Below are 7 crystals of three elements with their Debye temperature, bulk modulus and mean nearest-neighbour distance. The values come from calculations with PET-OMAD-S, run in UPET.

```json
[
  {"crystal": "RbLi3I4", "structure": "Pm-3m", "elastic Debye temperature (K)": 158, "bulk modulus (GPa)": 17.79, "mean nearest-neighbour distance (Å)": 3.2389},
  {"crystal": "Ga4Te3Se3", "structure": "C2", "elastic Debye temperature (K)": 197, "bulk modulus (GPa)": 25.26, "mean nearest-neighbour distance (Å)": 2.4883},
  {"crystal": "Ba3SrTe4", "structure": "Pm-3m", "elastic Debye temperature (K)": 175, "bulk modulus (GPa)": 32.42, "mean nearest-neighbour distance (Å)": 3.4355},
  {"crystal": "SiGe10Sn", "structure": "Pm", "elastic Debye temperature (K)": 303, "bulk modulus (GPa)": 61.63, "mean nearest-neighbour distance (Å)": 2.4490},
  {"crystal": "Si8Ge3Sn", "structure": "C2", "elastic Debye temperature (K)": 414, "bulk modulus (GPa)": 76.64, "mean nearest-neighbour distance (Å)": 2.3941},
  {"crystal": "ZnAl4Pd", "structure": "I422", "elastic Debye temperature (K)": 331, "bulk modulus (GPa)": 101.72, "mean nearest-neighbour distance (Å)": 2.5989},
  {"crystal": "Sc5InN6", "structure": "C2/m", "elastic Debye temperature (K)": 751, "bulk modulus (GPa)": 197.64, "mean nearest-neighbour distance (Å)": 2.2173}
]
```

Most pairs of crystals follow one pattern. The one with the larger mean nearest-neighbour distance has the lower Debye temperature. One exception is Ba3SrTe4 against RbLi3I4. Ba3SrTe4 has the larger mean nearest-neighbour distance (3.4355 Å against 3.2389 Å), but its Debye temperature is higher: 175 K against 158 K.